Point defects in crystals that contain tellurium: calculated distance to the site's neighbours and change in volume per atom

The table lists the distance to the site's neighbours and change in volume per atom of 15 point defects in crystals that contain tellurium, calculated with PBE in the unnamed code.

```
crystal        crystal structure                                                             defect  mean distance to neighbours (Å)  change in volume (%)
Lu8Te                      P-62m                                          W-doped, cell of 27 atoms                           3.4321                  -2.4
NaSc2AgTe2Se2             P4/mmm                                         Ni-doped, cell of 32 atoms                           2.6948                  -1.6
Zn2CdTe3                    P3m1                                         Cu-doped, cell of 24 atoms                           2.6146                  -1.4
KFeTe2                      C2/c  Co-doped, +3% biaxial strain in the (010) plane, cell of 32 atoms                           2.5204                  -1.0
B2Te5                       I4/m                                         Sb-doped, cell of 28 atoms                           3.1091                  -0.6
Ge4Te3S                       Cm                                                           4.17% Ga                           2.5430                  -0.4
CdHgTeS                    P-4m2                                                           12.5% Ga                           2.5366                  -0.3
In2Te2S                       Cm                                         Sn-doped, cell of 30 atoms                           2.8493                   0.2
PdTe2                       Pa-3                                                           3.12% Br                           3.0182                   0.8
Sn3Te2S                    P-3m1                                         Bi-doped, cell of 24 atoms                           3.1975                   1.0
BeCdTeSe                    P3m1                                         Br-doped, cell of 36 atoms                           2.8175                   1.3
Cd2TeSe                      R3m                                         Sb-doped, cell of 28 atoms                           2.9659                   1.4
HgZnTe2                    P-4m2                                                             25% Bi                           2.8124                   1.4
LiGaTe2                      R3m                                                           14.3% Hg                           2.8820                   2.0
Mg3TeS2                     P3m1                                         Sb-doped, cell of 24 atoms                           3.0014                   2.4
```

Within this set, the change in volume per atom and the distance to the site's neighbours vary largely independently of each other. The change in volume per atom is largest for Sb-doped Mg3TeS2, at 2.4 %, and smallest for W-doped Lu8Te, at -2.4 %.